## Crystals that contain lead: mean nearest-neighbour distance and density

Here you will find 17 crystals that contain lead with their mean nearest-neighbour distance and density, each value calculated using r2SCAN+rVV10 as implemented in VASP 6.6.1.

\begin{tabular}{lrr}
\hline
crystal & mean nearest-neighbour distance (Å) & density (g/cm³) \\
\hline
PdPb (NiAs type) & 2.80 & 11.946 \\
PbO (Pbcm) & 2.23 & 9.638 \\
NaPb3 (P4/mmm) & 3.39 & 9.370 \\
PbO2 (Pnnm) & 2.17 & 9.348 \\
Pb2TeSe (P2\_1/m) & 3.11 & 8.161 \\
Pb2SeS (P4/nmm) & 2.97 & 7.934 \\
NbSnPbC (R3m) & 2.35 & 7.931 \\
PbZrO3 (R3m) & 2.11 & 7.882 \\
Ge3Sn2Pb4C3 (P3m1) & 2.50 & 7.864 \\
Pb2SeS (P4mm) & 2.96 & 7.859 \\
PbTe (P6\_3mc) & 3.01 & 7.493 \\
Pb3SO6 (Cmcm) & 1.88 & 7.208 \\
GeSnPb2F8 (P4mm) & 2.23 & 7.000 \\
PbS2 (P6\_3mc) & 2.69 & 6.193 \\
SiGe2Pb (P-4m2) & 2.51 & 6.099 \\
PbI2 (R-3m) & 3.23 & 5.989 \\
CsPbCl3 (R3m) & 3.05 & 4.156 \\
\hline
\end{tabular}

Of all entries, NaPb3 has the largest mean nearest-neighbour distance (3.39 Å) and Pb3SO6 has the smallest mean nearest-neighbour distance (1.88 Å). In this table the density and the mean nearest-neighbour distance show no clear relation to each other. PbZrO3 and Pb2SeS (P4mm) have nearly the same density (7.882 g/cm³ and 7.859 g/cm³), but their mean nearest-neighbour distances differ clearly: 2.11 Å against 2.96 Å.